## Computed minimum optical phonon frequency, maximum zone-centre phonon frequency without LO shift and formation energy for crystals that contain nickel

We calculated the minimum optical phonon frequency, maximum zone-centre phonon frequency without LO shift and formation energy of 14 crystals that contain nickel with PBEsol, using the unnamed code, and collected the results in this table. Unlike the other columns, the mean atomic mass is simply worked out from each formula.

| crystal | structure | min. optical phonon at Γ (cm⁻¹) | max. phonon at Γ, no LO shift (cm⁻¹) | formation energy (eV/atom) | mean atomic mass (u) |
|---|---|---|---|---|---|
| LaNi2Ge2 | I4/mmm | 20.7 | 244 | −0.73 | 80.31 |
| LaNiBP | P4/nmm | 59.6 | 647 | −0.75 | 59.85 |
| Al4Co3Ni2Ru3 | P2/m | 86.7 | 378 | −0.32 | 58.78 |
| Al6Ni2CuPt | P3m1 | 87.3 | 380 | −0.62 | 53.79 |
| Co2NiCuSn4 | C2/m | 89.5 | 251 | −0.13 | 89.37 |
| NiWO4 | P2/c | 97.9 | 829 | −1.71 | 51.09 |
| Ni2Pd2SiGe | P4mm | 115.6 | 416 | −0.62 | 71.82 |
| NiPt3 | Cu3Au type | 123.6 | 213 | −0.06 | 160.98 |
| NbNiGe | P6_3mc | 140.3 | 275 | −0.48 | 74.74 |
| Ni2AgSn | Heusler | 149.0 | 209 | −0.09 | 85.99 |
| NiSi | Pnma | 156.1 | 410 | −0.59 | 43.39 |
| Al3Ni2 | P-3m1 | 203.2 | 380 | −0.63 | 39.67 |
| NbNiSi | half-Heusler | 260.9 | 307 | −0.43 | 59.89 |
| VNiSi | half-Heusler | 281.3 | 337 | −0.36 | 45.91 |

There is a general tendency here: the maximum zone-centre phonon frequency without LO shift is mostly lower where the formation energy is higher. Not every pair fits. The formation energy of Al4Co3Ni2Ru3 is higher than that of LaNi2Ge2 (−0.32 eV/atom against −0.73 eV/atom), and still the maximum zone-centre phonon frequency without LO shift of Al4Co3Ni2Ru3 is higher (378 cm⁻¹ against 244 cm⁻¹). The formation energy ranges from −1.71 eV/atom for NiWO4 up to −0.06 eV/atom for NiPt3. Some of these crystals exist only on paper, and calculations of this kind can't say whether all of them can be made.